Project table of crystals that contain copper with formation energy, density of states near the Fermi level and mean nearest-neighbour distance

Below are calculated formation energy, density of states near the Fermi level and mean nearest-neighbour distance for 10 crystals that contain copper. The method throughout is vdW-DF-cx, and the code is SIESTA. Keep in mind that the mean atomic mass is fixed by the formula and is not an output of the calculations.

| crystal | formation energy (eV/atom) | mean atomic mass (u) | DOS within 0.2 eV of the Fermi level (states/eV per atom) | mean nearest-neighbour distance (Å) |
|---|---|---|---|---|
| Ni2CuSn (Pmm2) | -0.0883 | 75 | 0.6 | 2.58 |
| LuTlCu2 (Heusler) | -0.1509 | 127 | 0.3 | 2.82 |
| NiCu6Pt (P4/mmm) | -0.0472 | 79 | 0.5 | 2.51 |
| Cu2NF (P-4m2) | -0.2700 | 40 | 0.3 | 1.95 |
| Al6Cu2Ru (I4/mmm) | -0.1634 | 43 | 0.4 | 2.52 |
| CaCuSb (P6_3/mmc) | -0.6654 | 75 | 0.1 | 2.80 |
| CuIr (WC type) | 0.1517 | 128 | 1.2 | 2.64 |
| LiCuBi (half-Heusler) | 0.1066 | 93 | 0.5 | 2.73 |
| CuSn3O4 (P4mm) | -1.2201 | 60 | 0.2 | 2.15 |
| Cu2AsF (P-4m2) | -0.3575 | 55 | 0.2 | 2.21 |

The density of states near the Fermi level and the formation energy mostly rise together here, with a few crystals out of step. An exception to watch for is Ni2CuSn. Its density of states near the Fermi level of 0.6 states/eV per atom is above the 0.5 states/eV per atom of LiCuBi, and still its formation energy (-0.0883 eV/atom) is lower than that of LiCuBi (0.1066 eV/atom). No crystal in the table has a density of states near the Fermi level above that of CuIr (1.2 states/eV per atom) or below that of CaCuSb (0.1 states/eV per atom).